## Calculated minimum direct gaps for crystals of two elements

The table lists the minimum direct gaps of 14 crystals of two elements, calculated with PBEsol+D3 in GPAW. Structure relaxation was done separately, with HSE06+D3. Unlike the other columns, the mean atomic mass follows directly from the formula.

| crystal | mean atomic mass (u) | minimum direct gap (eV) |
|---|---|---|
| HgSe (Pnma) | 140 | 1.383 |
| HgS (Pnma) | 116 | 2.005 |
| HgO (Pnma) | 108 | 1.620 |
| Te2C (Pbcn) | 89 | 1.197 |
| Te2C (Pnma) | 89 | 1.405 |
| As2Se3 (C2/m) | 77 | 0.593 |
| GaSe (R3m) | 74 | 0.920 |
| Se2C (Pbcn) | 57 | 2.495 |
| Se2C (Pnma) | 57 | 2.681 |
| GaS (R-3m) | 51 | 1.575 |
| SnF4 (C2/c) | 39 | 3.329 |
| CF4 (C2/c) | 18 | 11.640 |
| CO2 (Pbcn) | 15 | 7.888 |
| CO2 (Pnma) | 15 | 7.738 |

The minimum direct gap ranges from 0.593 eV for As2Se3 to 11.640 eV for CF4. The mean atomic mass tends to be lower where the minimum direct gap is larger.

Compare HgS and GaSe: the minimum direct gap is 2.005 eV against 0.920 eV, the mean atomic mass 116 u against 74 u, so HgS combines a larger minimum direct gap with a mean atomic mass that is higher. Likewise, HgSe has a larger minimum direct gap than As2Se3 (1.383 eV against 0.593 eV), while its mean atomic mass is higher: 140 u against 77 u. The mean atomic mass of HgSe is 140 u, that of Te2C (Pnma) 89 u, although their minimum direct gap is nearly the same (1.383 eV against 1.405 eV). Series with one element replaced down its group: HgO 1.620 eV, HgS 2.005 eV, HgSe 1.383 eV. The minimum direct gap does not change monotonically. Averaged over the 7 crystals that contain carbon, the minimum direct gap is 5.006 eV. The remaining crystals average 1.632 eV.